**Crystals that contain aluminium and their elastic constant C44 and minimum optical phonon frequency**

In this section we compare 10 crystals that contain aluminium. With PBEsol in the unnamed plane-wave code, we calculate their elastic constant C44 and minimum optical phonon frequency, which the table lists.

| crystal | structure | C44 (GPa) | min. optical phonon at Γ (cm⁻¹) |
|---|---|---|---|
| TaAlCoCu | P4mm | 132.23 | 136.30 |
| TiAl2Mo3C2 | P3m1 | 147.01 | 84.88 |
| Al3Fe2 | I4/mmm | 142.19 | 190.52 |
| Al5Co4Pt | P4/mmm | 126.77 | 63.00 |
| Al3SiC2 | P6_3/mmc | 41.54 | 43.46 |
| Ti3VAl2N2 | P3m1 | 139.84 | 105.98 |
| AlInCu2O4 | P-3m1 | 25.81 | 50.88 |
| AlGa4Co5 | P4/mmm | 129.27 | 84.72 |
| Ba2AlOsS6 | Fm-3m | 32.92 | -109.16 |
| AlInAu2O4 | R-3m | 24.15 | 45.40 |

Of all the crystals here, Al3Fe2 shows the highest minimum optical phonon frequency, at 190.52 cm⁻¹, while Ba2AlOsS6 shows the lowest minimum optical phonon frequency, at -109.16 cm⁻¹. Most crystals follow one pattern here: the higher the elastic constant C44, the higher the minimum optical phonon frequency. Compared with TaAlCoCu, TiAl2Mo3C2 goes against the trend. It has a higher elastic constant C44, 147.01 GPa instead of 132.23 GPa, and still its minimum optical phonon frequency of 84.88 cm⁻¹ is lower than the 136.30 cm⁻¹ of TaAlCoCu. The table reports imaginary frequencies with a minus sign. Such a frequency tells us that this form of the structure is not stable. These calculations cannot tell whether every crystal here can actually be made. Some exist only on paper.